Using Quantum ESPRESSO with PBEsol, the bulk modulus, band gap and maximum zone-centre phonon frequency without LO shift were calculated for 7 crystals that contain lithium. The table below shows what came out.

| crystal | bulk modulus (GPa) | band gap (eV) | max. phonon at Γ, no LO shift (cm⁻¹) |
|---|---|---|---|
| LiTaTe2 (P6_3/mmc) | 57 | 0.5 | 340.53 |
| LiAlO2 (I4_1/amd) | 161 | 6.0 | 637.62 |
| LiBC (P6_3/mmc) | 156 | 0.8 | 1182.12 |
| LiTaO3 (P4/mbm) | 160 | 2.4 | 899.84 |
| LiAl2Ir (Heusler) | 145 | 0.0 | 446.19 |
| LiSbTe2 (R-3m) | 35 | 0.7 | 220.06 |
| LiZn (Fd-3m) | 50 | 0.0 | 419.91 |

- There is a tendency in the table: where the maximum zone-centre phonon frequency without LO shift is higher, the bulk modulus is usually higher as well. It is a tendency, not a strict law, so some crystals may not follow it.
- We can see an exception when we compare LiBC with LiAlO2. LiBC has the higher maximum zone-centre phonon frequency without LO shift (1182.12 cm⁻¹ against 637.62 cm⁻¹), and yet its bulk modulus of 156 GPa is lower than the 161 GPa of LiAlO2.
- Among these crystals, the maximum zone-centre phonon frequency without LO shift is highest for LiBC, where it reaches 1182.12 cm⁻¹. It is lowest for LiSbTe2, at 220.06 cm⁻¹.